The following values of the band gap, Poisson's ratio and Debye temperature refer to 6 crystals that contain sulfur and were obtained from r2SCAN calculations performed with VASP.

```
crystal          band gap (eV)  Poisson's ratio  elastic Debye temperature (K)
K4SeS (P4/mmm)             2.6            0.292                            212
ScCdPS (R3m)               2.3            0.395                            228
HfS2 (Fd-3m)               1.0            0.225                            277
SnS (rock salt)            0.0            0.263                            292
Ge2TeS (P4/mmm)            0.0            0.194                            330
ZrSiS (P4/nmm)             0.0            0.213                            561
```

A tendency can be seen for the Debye temperature to be lower in those crystals whose band gap is larger.